For 6 crystals of space group R3, the density and birefringence were calculated with PBEsol using VASP 6.6.1, and the results are given below.

```
crystal,density (g/cm³),"birefringence, extraordinary less ordinary index"
Na2GeTeO6,4.67,-0.2328
Y3AlO6,5.19,-0.0563
ScGa2BiO6,7.16,-0.0484
CaAlSnBO6,4.11,-0.1499
Y2GaInO6,5.98,-0.0717
YGa3O6,6.13,-0.0527
```

- A higher birefringence generally went together with a higher density.
- Against this tendency, the density of Y3AlO6 (5.19 g/cm³) was lower than that of Y2GaInO6 (5.98 g/cm³), even though its birefringence was higher (-0.0563 against -0.0717).
- The 3 crystals that contain gallium had a mean density of 6.42 g/cm³, the others one of 4.66 g/cm³.